We calculated the band gaps of 7 crystals that contain yttrium at the PBE level with CP2K. The values are listed in the table below. Prior to these calculations, the geometries were optimised with PBEsol. We note that the mean atomic mass follows from the composition and was not computed.

\begin{tabular}{lrrr}
\hline
crystal & structure & mean atomic mass (u) & band gap (eV) \\
\hline
YMgRu & Cmcm & 71 & 0.0 \\
Y2BiP3 & P-6m2 & 80 & 0.0 \\
YZnAu & I4mm & 117 & 0.0 \\
Ba2YNbO6 & P4/mmm & 55 & 0.2 \\
YSc2AlN4 & I-4m2 & 33 & 0.4 \\
Y2NbSbO8 & C2 & 43 & 2.6 \\
Y4TaNb2SbO16 & C2 & 46 & 3.3 \\
\hline
\end{tabular}

The band gap and the mean atomic mass are inversely correlated in this set: a larger band gap is mostly accompanied by a lower mean atomic mass. A comparison of Y4TaNb2SbO16 and YSc2AlN4 runs against this tendency. Y4TaNb2SbO16 has the larger band gap of the two (3.3 eV against 0.4 eV), while its mean atomic mass (46 u) is higher than that of YSc2AlN4 (33 u). A mean band gap of 2.0 eV is found for the 3 crystals that contain niobium, and a mean of 0.1 eV for all others.